We calculated the distance to the site's neighbours and change in volume per atom of 11 indium-doped crystals. The method was MACE-MPA-0, and the runs were done in MACE.

\begin{tabular}{lrrrr}
\hline
crystal & crystal structure & defect & mean distance to neighbours (Å) & change in volume (\%) \\
\hline
Zn2Al3GaO8 & R-3m & In-doped, cell of 28 atoms & 2.06 & 1.80 \\
SiC & zinc blende & In-doped, cell of 54 atoms & 2.12 & 1.78 \\
Ir3RuO8 & Cmmm & In-doped, cell of 24 atoms & 2.14 & 2.25 \\
NiO & rock salt & In-doped, cell of 32 atoms & 2.17 & 2.31 \\
TaSiC2 & P3m1 & In-doped, cell of 48 atoms & 2.27 & 0.76 \\
Ga2S3 & P6\_1 & In-doped, cell of 30 atoms & 2.50 & 1.85 \\
Si7Ge5 & Cm & In-doped, cell of 24 atoms & 2.54 & 2.46 \\
Si7C & Pmm2 & In-doped, cell of 32 atoms & 2.60 & 5.85 \\
Si2GeSn & Pmm2 & In-doped, cell of 32 atoms & 2.62 & 2.03 \\
CoNiSi4 & R-3m & In-doped, cell of 24 atoms & 2.64 & 2.64 \\
Zn5Cd & P-6m2 & In-doped, cell of 24 atoms & 2.90 & 3.52 \\
\hline
\end{tabular}

In-doped Zn5Cd has the largest distance to the site's neighbours here, 2.90 Å. In-doped Zn2Al3GaO8 has the smallest, 2.06 Å. Put the distance to the site's neighbours next to the change in volume per atom. Where the distance to the site's neighbours is larger, the change in volume per atom is mostly larger as well. In-doped TaSiC2 and In-doped Zn2Al3GaO8 break the pattern. The distance to the site's neighbours of In-doped TaSiC2 is larger: 2.27 Å against 2.06 Å. But its change in volume per atom is smaller: 0.76 % against 1.80 %. Now split the table. 3 crystals contain oxygen. Their mean distance to the site's neighbours is 2.12 Å. The others average 2.52 Å. Take In-doped Si7C and In-doped Si2GeSn. The distance to the site's neighbours barely differs, 2.60 Å versus 2.62 Å. The change in volume per atom does differ, 5.85 % versus 2.03 %.